**Table of band gap, effective electron mass, formation energy and volume per atom for crystals of space group P-6m2**

Here I collect 6 crystals of space group P-6m2 and give their band gap, effective electron mass, formation energy and volume per atom, each calculated with r2SCAN using the unnamed plane-wave code.

| crystal | band gap (eV) | electron mass (mₑ) | formation energy (eV/atom) | volume per atom (Å³) |
|---|---|---|---|---|
| SiGeO4 | 5.024 | 0.54 | −2.3058 | 18.70 |
| SnSiO4 | 3.552 | 0.58 | −2.1458 | 22.21 |
| GeSnO4 | 2.851 | 0.33 | −1.4743 | 24.45 |
| NaLiSe2 | 0.702 | 0.31 | −0.9773 | 22.58 |
| Pb4Se3S | 1.461 | 0.28 | −0.5588 | 35.14 |
| AuBiS2 | 0.944 | 0.41 | −0.2099 | 27.89 |

Crystals with a larger band gap mostly have a lower formation energy. Compare Pb4Se3S with NaLiSe2. Although Pb4Se3S has the larger band gap, 1.461 eV against 0.702 eV, its formation energy of −0.5588 eV/atom is higher than that of NaLiSe2, −0.9773 eV/atom. The mean band gap is 3.809 eV for the 3 crystals that contain oxygen and 1.036 eV for all other crystals here.